**Calculated defect formation energy and gap between filled and empty levels of point defects in crystals that contain platinum**

The following table contains the calculated defect formation energy and gap between filled and empty levels for 6 point defects in crystals that contain platinum. All values were obtained with PBEsol in GPAW 26.7.0.

| crystal | crystal structure | defect | defect formation energy (eV) | gap between filled and empty levels (eV) |
|---|---|---|---|---|
| LaPtSb | half-Heusler | Sb vacancy, cell of 23 atoms | 3.1 | 0.000 |
| PtS2 | – | Pt vacancy, sheet, cell of 35 atoms | 2.9 | 0.574 |
| TiPtSn | half-Heusler | Pt-on-Sn antisite, cell of 24 atoms | 2.5 | 0.000 |
| PtSnSeS3 | Ima2 | S-on-Pt antisite, cell of 24 atoms | 2.5 | 0.439 |
| ScPtSb | half-Heusler | Pt vacancy, cell of 23 atoms | 2.3 | 0.233 |
| PdPtTe4 | P2_1/c | Pd vacancy, cell of 23 atoms | 0.9 | 0.000 |

The data gave no indication that the defect formation energy and the gap between filled and empty levels were related.